Crystals of four elements: minimum optical phonon frequency and band gap

The table covers 13 crystals of four elements. Each row gives the minimum optical phonon frequency and band gap as calculated with PBEsol in VASP.

\begin{tabular}{lrrr}
\hline
crystal & structure & min. optical phonon at Γ (cm⁻¹) & band gap (eV) \\
\hline
CoCuSiGe & Pmc2\_1 & 124.7 & 0.00 \\
CaCoNiGe2 & I-4m2 & 121.4 & 0.00 \\
SrScGeH & P-6m2 & 101.5 & 0.00 \\
HfTiSiGe & P2\_1/m & 109.8 & 0.00 \\
TiNb2CN2 & Amm2 & 199.3 & 0.00 \\
TiCo2MoSi2 & Pmc2\_1 & 151.1 & 0.00 \\
Al2In2Sb3As & Pmm2 & 37.1 & 0.32 \\
KHfPBr2 & P-6m2 & 54.9 & 0.49 \\
ScAlAsP & Pmm2 & 75.8 & 0.74 \\
Ba2InSbO6 & Fm-3m & -68.0 & 0.89 \\
CaBeSeS & P3m1 & 52.1 & 1.62 \\
CaMg2CdTe4 & Cm & 17.7 & 1.78 \\
Ba2HfPbO6 & Fm-3m & -98.3 & 2.34 \\
\hline
\end{tabular}

There is a tendency for the minimum optical phonon frequency to be lower where the band gap is larger. The trend breaks for ScAlAsP and Al2In2Sb3As. Although ScAlAsP has the larger band gap of the two (0.74 eV and 0.32 eV), its minimum optical phonon frequency is higher, at 75.8 cm⁻¹ against 37.1 cm⁻¹. The extremes of the minimum optical phonon frequency are TiNb2CN2 at 199.3 cm⁻¹ and Ba2HfPbO6 at -98.3 cm⁻¹. Split the table into the 3 crystals that contain titanium and the others: the mean minimum optical phonon frequency is 153.4 cm⁻¹ for the first group and 41.9 cm⁻¹ for the second. The table lists imaginary phonon frequencies as negative numbers. If one appears, the structure in this form is not stable. Whether every one of these crystals can actually be made is not something these calculations tell you. Some are known only on paper.